Crystals that contain lead: shear modulus, density, transverse speed of sound and longitudinal speed of sound from calculation

The table below lists the shear modulus, density, transverse speed of sound and longitudinal speed of sound of 9 crystals that contain lead, all calculated with PET-OMat-S in UPET.

```json
[
  {"crystal": "Si9Pb", "structure": "I-4", "shear modulus (GPa)": 50.7, "density (g/cm³)": 3.479, "transverse speed of sound (km/s)": 3.82, "longitudinal speed of sound (km/s)": 6.4},
  {"crystal": "Si4Ge5Pb", "structure": "R3m", "shear modulus (GPa)": 32.8, "density (g/cm³)": 4.750, "transverse speed of sound (km/s)": 2.63, "longitudinal speed of sound (km/s)": 4.7},
  {"crystal": "LiPbBO4", "structure": "I-4", "shear modulus (GPa)": 33.8, "density (g/cm³)": 5.631, "transverse speed of sound (km/s)": 2.45, "longitudinal speed of sound (km/s)": 4.5},
  {"crystal": "ZnPbSbP", "structure": "Pmm2", "shear modulus (GPa)": 20.3, "density (g/cm³)": 6.042, "transverse speed of sound (km/s)": 1.83, "longitudinal speed of sound (km/s)": 3.5},
  {"crystal": "CaFe2PbO6", "structure": "P4/mmm", "shear modulus (GPa)": 76.2, "density (g/cm³)": 6.460, "transverse speed of sound (km/s)": 3.43, "longitudinal speed of sound (km/s)": 6.0},
  {"crystal": "Sn2Pb2TeSe2S", "structure": "Pmmm", "shear modulus (GPa)": 21.7, "density (g/cm³)": 6.800, "transverse speed of sound (km/s)": 1.79, "longitudinal speed of sound (km/s)": 3.3},
  {"crystal": "Si3Pb3N8", "structure": "P-6", "shear modulus (GPa)": 51.3, "density (g/cm³)": 6.872, "transverse speed of sound (km/s)": 2.73, "longitudinal speed of sound (km/s)": 4.9},
  {"crystal": "CdPb4Te4S", "structure": "R3m", "shear modulus (GPa)": 5.4, "density (g/cm³)": 7.630, "transverse speed of sound (km/s)": 0.84, "longitudinal speed of sound (km/s)": 2.5},
  {"crystal": "Nb6SnPb", "structure": "Pm-3", "shear modulus (GPa)": 16.1, "density (g/cm³)": 9.546, "transverse speed of sound (km/s)": 1.30, "longitudinal speed of sound (km/s)": 4.1}
]
```

There is a general tendency for the transverse speed of sound to be lower where the density is higher. One deviation concerns Si3Pb3N8 and ZnPbSbP, where the density is higher for Si3Pb3N8 (6.872 g/cm³, compared with 6.042 g/cm³ for ZnPbSbP) but the transverse speed of sound of Si3Pb3N8 (2.73 km/s) is higher than that of ZnPbSbP (1.83 km/s). CaFe2PbO6 and Si4Ge5Pb provide a further exception: with 6.460 g/cm³, the density of CaFe2PbO6 is higher than the 4.750 g/cm³ of Si4Ge5Pb, while the transverse speed of sound of CaFe2PbO6, at 3.43 km/s, is higher than that of Si4Ge5Pb (2.63 km/s). The 3 crystals that contain silicon have a mean density of 5.034 g/cm³, compared with 7.018 g/cm³ for the rest.

Calculations of this kind do not show whether all of these crystals can be made, and some of them exist only on paper.